Here we have 10 crystals of two elements, and the table gives their bulk modulus, volume per atom, elastic constant C11 and density as we calculate them with PBE in the unnamed code. Keep in mind that PBE usually makes volumes slightly too large and densities slightly too small.

```
crystal  structure  bulk modulus (GPa)  volume per atom (Å³)  C11 (GPa)  density (g/cm³)
SiSe2        I-42d                19.3                  27.5       38.7             3.75
Ge11C         P3m1                65.8                  21.9      124.5             5.12
Ge3P4        Fd-3m                74.2                  19.8       81.0             4.09
Nb3Bi        Pm-3n               158.1                  19.4      281.6            10.44
AgAu7        Fm-3m               134.0                  17.9      154.7            17.21
NbGe2       I4/mmm               139.2                  16.6      225.7             7.96
Ta6Cr7        R-3m               229.4                  14.8      334.8            12.53
ZrN      NiAs type               245.9                  12.1      475.5             7.21
Rh2O3         R-3c               224.2                  10.8      346.4             7.77
GdB6         Pm-3m               168.2                   9.9      463.5             5.30
```

If we scan the elastic constant C11 column, ZrN comes out on top and SiSe2 ends up at the bottom. Bulk modulus and elastic constant C11 tend to move together here: a higher bulk modulus usually comes with a higher elastic constant C11. Not every pair follows it. Ta6Cr7 has a bulk modulus of 229.4 GPa and GdB6 one of 168.2 GPa, but the elastic constant C11 of Ta6Cr7 is 334.8 GPa, which is lower than the 463.5 GPa of GdB6. Among these crystals, 3 contain germanium. Their elastic constant C11 averages 143.7 GPa, compared with 299.3 GPa for the others.